Crystals of the WC type compared by lattice parameter c, minimum optical phonon frequency and density of states at the Fermi level

We use GPAW 26.7.0 to calculate, with PBEsol, the lattice parameter c, minimum optical phonon frequency and density of states at the Fermi level of 12 crystals of the WC type. The table collects the results.

```
crystal  c (Å)  min. optical phonon at Γ (cm⁻¹)  DOS at the Fermi level (states/eV per atom)
NbP       3.32                              346                                        0.215
TaP       3.32                              349                                        0.142
MoP       3.17                              411                                        0.386
MoC       2.80                              552                                        0.205
WC        2.83                              595                                        0.147
YNb       5.23                               54                                        1.173
MoN       2.82                              506                                        0.525
TaC       2.86                              507                                        0.808
VN        2.63                              578                                        0.137
TiCu      4.53                              122                                        1.107
WP        3.20                              405                                        0.374
TaN       2.87                              535                                        0.033
```

The minimum optical phonon frequency is highest for WC and lowest for YNb: 595 cm⁻¹ against 54 cm⁻¹. On the whole, the crystals with the higher minimum optical phonon frequency have the smaller lattice parameter c. The tendency fails for WC against MoC: the minimum optical phonon frequency of WC is higher (595 cm⁻¹ versus 552 cm⁻¹), and still its lattice parameter c is larger (2.83 Å versus 2.80 Å). We find a further counterexample in TaN and MoN. The minimum optical phonon frequency of TaN is higher (535 cm⁻¹ compared with 506 cm⁻¹), but the lattice parameter c of TaN is larger than that of MoN, at 2.87 Å against 2.82 Å. On average, the minimum optical phonon frequency is 551 cm⁻¹ for the 3 crystals that contain carbon and 367 cm⁻¹ for the others.